Using r2SCAN+D3(BJ) in the unnamed plane-wave code, we computed the band gap and refractive index of 15 crystals that contain tin. The table summarizes what came out. Keep in mind that the geometries come from an earlier relaxation with r2SCAN.

| crystal | structure | band gap (eV) | long-wavelength refractive index |
|---|---|---|---|
| GeSn3O8 | Immm | 1.8 | 2.04 |
| GeSnO4 | I4_1md | 1.9 | 2.03 |
| SnO2 | rutile | 1.8 | 2.03 |
| Ge3SnO8 | Immm | 2.1 | 2.02 |
| CsSnBr3 | Pnma | 2.8 | 1.95 |
| SnO2 | C2/m | 1.8 | 1.94 |
| Cs2Sn2Br5Cl | Pmc2_1 | 2.8 | 1.93 |
| MgSnO3 | R-3 | 3.5 | 1.89 |
| Cs4Sn4Br5Cl7 | Pm | 3.2 | 1.89 |
| Mg2GeSnO6 | R3 | 4.0 | 1.87 |
| Cs4Sn4BrCl11 | Pm | 3.4 | 1.85 |
| CsSnCl3 | Pnma | 3.5 | 1.84 |
| SiGe2SnO8 | C2 | 3.7 | 1.66 |
| Si2GeSnO8 | P1 | 3.9 | 1.61 |
| Si3SnO8 | C2 | 4.3 | 1.56 |

The refractive index spans a range from 1.56 for Si3SnO8 up to 2.04 for GeSn3O8. In most rows, a larger band gap is paired with a lower refractive index. Treat this as a tendency, not a rule. When GeSnO4 and SnO2 (C2/m) are compared, the tendency is reversed: GeSnO4 has the larger band gap, 1.9 eV against 1.8 eV, yet its refractive index is higher, 2.03 against 1.94. A second exception is Mg2GeSnO6, which has a larger band gap than CsSnCl3 (4.0 eV against 3.5 eV), yet its refractive index is higher than that of CsSnCl3 (1.87 against 1.84).